### Hydrogen interstitials: defect formation energy and maximum shift of a host atom

Each row holds one of 17 hydrogen interstitials, together with its defect formation energy and maximum shift of a host atom. The values come from PET-OMAD-S calculations run in UPET.

| crystal | crystal structure | defect | defect formation energy (eV) | max. shift of a host atom (Å) |
|---|---|---|---|---|
| CdAs2 | I4_122 | H interstitial, cell of 25 atoms | 0.7 | 0.659 |
| CdTe | wurtzite | H interstitial, cell of 37 atoms | 1.2 | 0.656 |
| ZnCd3Te4 | P-43m | H interstitial, cell of 33 atoms | 1.2 | 0.611 |
| Ge5C | P3m1 | H interstitial, cell of 25 atoms | -0.3 | 0.571 |
| AlGa2P3 | Imm2 | H interstitial, cell of 31 atoms | 1.0 | 0.559 |
| Bi2SeO2 | I4/mmm | H interstitial, cell of 26 atoms | 0.6 | 0.451 |
| MgGa2O4 | spinel | H interstitial, cell of 29 atoms | 1.9 | 0.293 |
| NiPt3Si3Ge | Pm | H interstitial, cell of 33 atoms | 1.0 | 0.273 |
| TiSb2 | I4/mcm | H interstitial, cell of 25 atoms | 0.6 | 0.187 |
| Zr2CS | P6_3/mmc | H interstitial, cell of 33 atoms | 0.8 | 0.184 |
| Al2GaN3 | C222 | H interstitial, cell of 25 atoms | 1.7 | 0.151 |
| SiC | P6_3mc | H interstitial, cell of 33 atoms | 1.7 | 0.140 |
| Zr3TiN4 | Pmmm | H interstitial, cell of 33 atoms | 1.3 | 0.128 |
| CuAu2 | P-3m1 | H interstitial, cell of 28 atoms | 0.4 | 0.105 |
| AlMo3 | Pm-3n | H interstitial, cell of 33 atoms | 0.4 | 0.061 |
| TaNbP2 | Cm | H interstitial, cell of 37 atoms | -0.1 | 0.035 |
| ScTaB4 | Pmmm | H interstitial, cell of 25 atoms | 1.1 | 0.034 |

No clear connection between defect formation energy and maximum shift of a host atom can be seen in these data.